Band gap and formation energy for a set of crystals that contain oxygen

We report here the band gap and formation energy of 11 crystals that contain oxygen. Each value comes from a PBE calculation run in Quantum ESPRESSO.

| crystal | structure | band gap (eV) | formation energy (eV/atom) |
|---|---|---|---|
| Y4BrCl3O4 | I4mm | 4.89 | -3.07 |
| ZrHf3O8 | I-42m | 4.51 | -3.45 |
| NaLi7O4 | P-43m | 4.44 | -1.70 |
| TiSiO4 | F222 | 3.72 | -2.88 |
| TiP2O7 | P2_1 | 2.79 | -2.47 |
| ZrTi3O8 | C222 | 2.26 | -3.13 |
| ZrSiO4 | P-4m2 | 2.15 | -2.52 |
| AlGa5In2O12 | P1 | 1.86 | -1.88 |
| Ca2NbBiO6 | P4/mmm | 0.00 | -2.10 |
| Ti3GeS4O | P-6m2 | 0.00 | -0.94 |
| InAgO | Cmme | 0.00 | -0.30 |

There is a general tendency for the band gap to be smaller in crystals whose formation energy is higher. An exception is found in NaLi7O4 and ZrSiO4. The formation energy is -1.70 eV/atom for NaLi7O4 and -2.52 eV/atom for ZrSiO4, so NaLi7O4 has the higher formation energy, while its band gap, 4.44 eV, is larger than that of ZrSiO4, 2.15 eV. Although Y4BrCl3O4 and ZrTi3O8 are very close in formation energy, at -3.07 eV/atom and -3.13 eV/atom, their values of the band gap, 4.89 eV and 2.26 eV, are clearly apart.